Listed below are 11 point defects in crystals that contain aluminium. For each, the distance to the site's neighbours and change in volume per atom were calculated with PBEsol, using VASP.

```
crystal,crystal structure,defect,mean distance to neighbours (Å),change in volume (%)
MgAl2Cu,Cmcm,25% Li,2.649,1.87
Al2CoRu,I4/mmm,12.5% Pt,2.572,0.40
AlAgS2,P3m1,"Zn-doped, cell of 36 atoms",2.402,0.08
Al7Sb6As,R3m,14.3% Zn,2.641,-0.99
Y4AlInN6,P3m1,16.7% C,2.409,1.80
GaAlN2,P3m1,12.5% Pb,2.212,3.69
Al3Cu4Ag3,P3m1,6.25% Pt,2.736,0.61
Al4Ag3,I4/mmm,16.7% Au,2.890,0.16
Nb3Al2Mo3C4,P-3m1,16.7% Ti,2.169,-0.27
Al3Ga2P5,Cm,11.1% Zn,2.346,-0.38
Sc3AlN4,Cmmm,12.5% C,2.210,1.54
```

Al4Ag3 with 16.7% Au has the largest distance to the site's neighbours, with 2.890 Å. Nb3Al2Mo3C4 with 16.7% Ti has the smallest, with 2.169 Å. These data show no clear dependence of the distance to the site's neighbours on the change in volume per atom. The 3 crystals that contain silver have a mean distance to the site's neighbours of 2.676 Å. The other crystals have a mean of 2.401 Å.